For 12 point defects in crystals that contain aluminium, the substitution energy, distance to the site's neighbours and change in volume per atom were computed at the PBE level with VASP 6.6.1. The values are given in the table.

```
crystal      crystal structure                      defect  substitution energy (eV)  mean distance to neighbours (Å)  change in volume (%)
AlInP2                    P3m1  Pb-doped, cell of 36 atoms                      2.00                             2.74                 2.444
Al2Ga2InSb5                R3m  Sn-doped, cell of 40 atoms                      0.72                             2.67                -0.130
AlGa2Sb3                    Cm  Zn-doped, cell of 24 atoms                      0.41                             2.65                -0.559
Al2Co                     P2/m  Si-doped, cell of 24 atoms                     -0.01                             2.65                -0.701
Al3GaAsP3                 Pmm2  Cd-doped, cell of 32 atoms                      1.55                             2.55                 1.301
Al2Ga3As2P3                 Cm   S-doped, cell of 30 atoms                      0.26                             2.47                -0.581
AlGa2PN2                    Cm  Cd-doped, cell of 24 atoms                      1.11                             2.33                 1.775
InAlN2                      Cm  Pb-doped, cell of 36 atoms                      5.11                             2.28                 3.722
Al3GaIn2N6                P3m1  Cd-doped, cell of 48 atoms                      3.32                             2.21                 1.272
AlCuSn2O6                   R3  Zn-doped, cell of 40 atoms                      3.36                             2.14                 1.347
AlGa3AsN3                 P3m1   C-doped, cell of 32 atoms                      0.95                             1.98                -0.404
Al2GaN3                     Cm  Si-doped, cell of 36 atoms                      0.80                             1.79                 0.046
```

Across the table, the substitution energy and the change in volume per atom mostly increased together. Against this tendency, the substitution energy of Cd-doped Al3GaIn2N6 (3.32 eV) exceeded that of Cd-doped AlGa2PN2 (1.11 eV), while the change in volume per atom of Cd-doped Al3GaIn2N6, at 1.272 %, was smaller than that of Cd-doped AlGa2PN2, at 1.775 %.

The trend was likewise not followed by Zn-doped AlCuSn2O6 relative to Pb-doped AlInP2. The substitution energy was 3.36 eV for Zn-doped AlCuSn2O6 and 2.00 eV for Pb-doped AlInP2, while the change in volume per atom was 1.347 % for Zn-doped AlCuSn2O6 and 2.444 % for Pb-doped AlInP2, so a higher substitution energy was paired with a change in volume per atom that was smaller. Grouping the crystals showed a mean substitution energy of 2.79 eV for the 4 that contain indium, against 1.05 eV for all others.

Neutral defects were assumed throughout. Atoms added or removed were exchanged with the pure elements when computing defect energies.